The electron affinity and band gap of 19 films that contain oxygen are shown below. They were computed with VASP 6.6.1 at the r2SCAN level. All structures were first relaxed with LDA. The values were then calculated on these structures.

```
crystal         crystal structure                     film  electron affinity (eV)  band gap (eV)
Gd2O3(0001)                 P-3m1                   11.5 Å                   1.826          4.226
SnO2(100)                I4_1/amd                    6.0 Å                   4.969          1.770
AgTcO4(001)                I4_1/a                   11.1 Å                   5.723          1.246
V2O5(010)                    Pmmn                   17.4 Å                   5.726          0.773
Si6SbN5O3(110)                  –  14 Å, Sb at the surface                   4.333          0.839
NbBO4(110)               I4_1/amd                    8.7 Å                   5.002          3.206
LaTaO4(001)                P2_1/c                    7.6 Å                   1.333          4.535
CdO(110)              zinc blende                   10.6 Å                   5.231          0.629
TiO2(010)                    Pnma                    9.2 Å                   4.129          3.536
MgO(001)                rock salt                   10.4 Å                   1.076          4.338
AlGaO3(11-20)                 R3c                    9.7 Å                   4.363          2.987
LiNbO3(11-20)                 R3c                    7.6 Å                   4.357          3.051
SiO2(001)                       –    9 Å, O at the surface                   3.878          4.325
CsKO(110)            half-Heusler                   11.7 Å                   0.775          1.408
HfO2(001)                  rutile                    8.0 Å                   1.595          3.797
ZrO2(100)                  Pca2_1                    5.2 Å                   3.425          4.243
HfSiO4(010)                  Cmmm                   12.9 Å                   5.367          2.177
Si2N2O(110)                     –   14 Å, N at the surface                   2.612          4.330
Ta2O5(010)                   Cmmm                    6.4 Å                   3.423          2.426
```

The electron affinity ranges from 0.775 eV for CsKO(110) to 5.726 eV for V2O5(010). Crystals with a larger band gap mostly have a smaller electron affinity. SiO2(001) goes against this tendency when set beside CsKO(110). Its band gap is larger (4.325 eV against 1.408 eV). Its electron affinity is larger (3.878 eV against 0.775 eV). The band gap of NbBO4(110), 3.206 eV, is larger than the 0.839 eV of Si6SbN5O3(110). Even so, the electron affinity of NbBO4(110) is larger, at 5.002 eV compared with 4.333 eV for Si6SbN5O3(110). This is also an exception. A similar band gap does not mean a similar electron affinity. MgO(001) and SiO2(001) have a band gap of 4.338 eV and 4.325 eV, but an electron affinity of 1.076 eV and 3.878 eV.